Calculated band gap on the k-point mesh, net spin moment per atom and formation energy for crystals of space group R-3c

Here we list band gap on the k-point mesh, net spin moment per atom and formation energy for 15 crystals of space group R-3c. The calculations used PBE+U and were run in VASP. A gap below 0.1 eV counts as zero.

```
crystal,gap on the k-point mesh (eV),net moment per atom (μB),formation energy (eV/atom)
NiRhPb3O6,0.00,0.09,-1.258
Sr3Cr2O6,2.61,0.00,-2.795
Sr3CrRhO6,1.85,0.00,-2.552
Zn2FeO3F,1.89,0.00,-1.729
EuAlAu3Ge6,0.00,0.65,-0.156
Ca3ScCrO6,3.48,0.00,-3.249
Sr3MnRuO6,0.00,0.27,-2.546
EuZn3Al7,0.00,0.65,-0.103
Ba3FeRuO6,0.00,0.55,-2.374
Ba3CrCoO6,2.37,0.27,-2.489
SrHfNi2O6,0.00,0.20,-2.305
Ba3MnIrO6,0.00,0.36,-2.432
Ca3GdNiO6,0.00,0.73,-2.842
Ba3CrRhO6,1.97,0.00,-2.495
Sr3Mn2O6,1.60,0.18,-2.685
```

For the 5 crystals that contain chromium, the net spin moment per atom averages 0.05 μB. For the remaining crystals it averages 0.37 μB. Sorting by net spin moment per atom roughly reverses the order by band gap on the k-point mesh. Crystals with a larger net spin moment per atom mostly have a smaller band gap on the k-point mesh. The trend does not hold for Ba3CrCoO6 and NiRhPb3O6. Net spin moment per atom: 0.27 μB for Ba3CrCoO6, 0.09 μB for NiRhPb3O6. Band gap on the k-point mesh: 2.37 eV for Ba3CrCoO6, 0.00 eV for NiRhPb3O6. So Ba3CrCoO6 has the larger net spin moment per atom, but its band gap on the k-point mesh is larger.